### Crystals of two elements: maximum atomic spin moment, Fermi velocity and density of states near the Fermi level

Calculations with PBE, performed in PySCF 2.15.1, provide the maximum atomic spin moment, Fermi velocity and density of states near the Fermi level of 10 crystals of two elements, which are shown in the table. Before these calculations, the structures had been relaxed with PBEsol. Unlike the other columns, the mean atomic mass is not calculated but is fixed by the chemical formula.

```
crystal	structure	max. spin moment of an atom (μB)	mean Fermi velocity (×10⁵ m/s)	DOS within 0.2 eV of the Fermi level (states/eV per atom)	mean atomic mass (u)
PrO2	fluorite	1.78	0.3	2.49	57.6
PrN	rock salt	2.27	0.5	3.18	77.5
CrN	rock salt	2.44	2.3	1.13	33.0
ErSc	WC type	2.55	0.6	6.33	106.1
CrSb	NiAs type	3.21	5.0	0.53	86.9
DyMg	CsCl type	5.54	0.5	6.91	93.4
GdGa	CsCl type	7.13	5.0	0.41	113.5
GdS	rock salt	7.13	9.7	0.41	94.7
GdC	rock salt	7.19	4.4	1.02	84.6
GdZn	CsCl type	7.44	4.5	0.63	111.3
```

The maximum atomic spin moment and the Fermi velocity tend to rise together: most crystals with a larger maximum atomic spin moment also have a higher Fermi velocity. A case that does not fit is that of DyMg and CrN. The maximum atomic spin moment is 5.54 μB for DyMg and 2.44 μB for CrN, and the Fermi velocity is 0.5 ×10⁵ m/s and 2.3 ×10⁵ m/s, so the crystal with the larger maximum atomic spin moment here has the lower Fermi velocity.

Although GdS and GdC are almost equal in maximum atomic spin moment, at 7.13 μB and 7.19 μB, their Fermi velocity differs markedly: 9.7 ×10⁵ m/s against 4.4 ×10⁵ m/s. The mean maximum atomic spin moment is 7.22 μB among the 4 crystals that contain gadolinium and 2.96 μB among those that do not.